We ran PBEsol calculations in VASP 6.6.1 for 9 crystals of the Cu3Au type, and the table shows the resulting shear modulus, Debye temperature, mean nearest-neighbour distance and Poisson's ratio.

| crystal | shear modulus (GPa) | elastic Debye temperature (K) | mean nearest-neighbour distance (Å) | Poisson's ratio |
|---|---|---|---|---|
| Cu3Ag | 50.84 | 327.5 | 2.6206 | 0.35 |
| CoCu3 | 57.25 | 372.0 | 2.5064 | 0.35 |
| Fe3Ag | 61.90 | 375.4 | 2.6107 | 0.35 |
| ScPd3 | 71.22 | 360.4 | 2.7890 | 0.31 |
| Ni3Pb | 72.33 | 345.1 | 2.6515 | 0.31 |
| GaNi3 | 85.15 | 454.0 | 2.4954 | 0.32 |
| Co3Ag | 86.92 | 431.4 | 2.5680 | 0.30 |
| Ni3Si | 118.21 | 578.4 | 2.4470 | 0.29 |
| FeRu3 | 181.47 | 556.5 | 2.6166 | 0.25 |

Among the crystals in the table, ScPd3 has the largest mean nearest-neighbour distance at 2.7890 Å, and Ni3Si has the smallest at 2.4470 Å. As a rule of thumb for this set, the larger the mean nearest-neighbour distance, the lower the Debye temperature, with some exceptions.

An example that goes the other way: the mean nearest-neighbour distance of FeRu3 (2.6166 Å) is larger than that of CoCu3 (2.5064 Å), and still FeRu3 has a higher Debye temperature, 556.5 K compared with 372.0 K. For Cu3Ag and FeRu3 the mean nearest-neighbour distance is almost the same (2.6206 Å versus 2.6166 Å), yet the Debye temperature of Cu3Ag is 327.5 K and that of FeRu3 is 556.5 K.